We calculated the ionisation energy, minimum direct gap and electron affinity of 9 films with (100) faces. The method was PBEsol. The program was GPAW. The results are collected in the table below. Keep in mind how the structures were prepared. They were relaxed earlier with r2SCAN.

```
crystal         crystal structure             film  ionisation energy (eV)  minimum direct gap (eV)  electron affinity (eV)
Si2Sn(100)                  I-4m2  6.1 Å, H-capped                   4.481                     1.00                    3.48
RbAuI3(100)                  C2/m           17.6 Å                   4.812                     0.73                    4.22
GaAlAs2(100)               Pmn2_1            6.0 Å                   5.200                     0.37                    4.83
LaLuO3(100)                P2_1/m           11.9 Å                   5.273                     3.35                    1.97
B3P2N(100)                   Imm2            6.0 Å                   5.437                     1.24                    4.55
AlGa4P5(100)                 Imm2            3.9 Å                   5.743                     2.01                    3.73
PbHBrO(100)                  Pnma           10.9 Å                   6.303                     2.86                    3.63
ZrHfTi2O8(100)               Imm2           10.1 Å                   7.118                     1.77                    5.35
SiO2(100)                  rutile            6.3 Å                   8.560                     4.69                    3.87
```

There is a tendency in the table. Crystals with a higher ionisation energy generally show a larger minimum direct gap. It holds for most crystals, but not necessarily for all. Here is one exception. The ionisation energy of ZrHfTi2O8(100) is 7.118 eV, and that of LaLuO3(100) is 5.273 eV. So ZrHfTi2O8(100) has the higher ionisation energy. But the minimum direct gap of ZrHfTi2O8(100) is smaller: 1.77 eV, compared with 3.35 eV for LaLuO3(100). Let us start with the minimum direct gap. SiO2(100) has the largest minimum direct gap in the table, at 4.69 eV. GaAlAs2(100) has the smallest, at 0.37 eV. The ionisation energy hardly differs between GaAlAs2(100) (5.200 eV) and LaLuO3(100) (5.273 eV). The minimum direct gap differs clearly: 0.37 eV for GaAlAs2(100), 3.35 eV for LaLuO3(100).